SIESTA 5.4.2 calculations with PBE supplied the maximum atomic spin moment and degree of spin polarisation near the Fermi level of the 7 crystals of three elements tabulated below. Structural relaxation preceded these calculations and was done with PBEsol. Being fixed by the formula, the mean atomic mass is listed for reference and was not calculated.

| crystal | structure | mean atomic mass (u) | max. spin moment of an atom (μB) | degree of spin polarisation (%) |
|---|---|---|---|---|
| TaMnC | I-4m2 | 82.6 | 2.210 | 34.10 |
| LaZn2Fe | P4/mmm | 81.4 | 2.384 | 49.56 |
| Fe6CoPt | P4/mmm | 73.6 | 2.761 | 42.12 |
| CoNi6Cu | P4/mmm | 59.3 | 1.766 | 71.20 |
| Fe4Co3Ni | Pmm2 | 57.4 | 2.567 | 62.43 |
| MnCoB2 | P2_1/m | 33.9 | 1.540 | 55.60 |
| MnBO3 | R-3c | 22.7 | 3.772 | 100.00 |

Crystals with a higher mean atomic mass tend to have a lower degree of spin polarisation near the Fermi level. CoNi6Cu runs against this tendency: its mean atomic mass of 59.3 u is higher than that of MnCoB2 (33.9 u), yet its degree of spin polarisation near the Fermi level, 71.20 %, is higher than the 55.60 % of MnCoB2.